### The surface energy and mean nearest-neighbour distance of films with (11-20) faces

For 7 films with (11-20) faces, the surface energy and mean nearest-neighbour distance were calculated with PET-OMat-S in UPET, and the results are collected in the following table.

```
crystal,crystal structure,film,surface energy (J/m²),mean nearest-neighbour distance (Å)
MgAl(11-20),R-3m,9.2 Å,0.7,2.8768
Li4AlCu2Ag(11-20),R-3m,4.2 Å,0.5,2.5206
Al2AsP(11-20),P3m1,7.9 Å,0.7,2.3689
Ba3NaN(11-20),P6_3/mmc,12.5 Å,0.1,3.0282
HfZnO3(11-20),R3c,7.9 Å,1.2,1.9849
Hg2TeSe(11-20),P3m1,9.1 Å,0.1,2.7011
SiPbC2(11-20),P3m1,8.5 Å,0.9,2.0048
```

Crystals with a larger mean nearest-neighbour distance tend to have a lower surface energy. Comparison of MgAl(11-20) with Li4AlCu2Ag(11-20) shows a departure from this pattern. The mean nearest-neighbour distance of MgAl(11-20) is larger (2.8768 Å compared with 2.5206 Å), whereas its surface energy is higher (0.7 J/m² compared with 0.5 J/m²). At one end of the range lies Ba3NaN(11-20), with a mean nearest-neighbour distance of 3.0282 Å, and at the other end lies HfZnO3(11-20), with a mean nearest-neighbour distance of 1.9849 Å.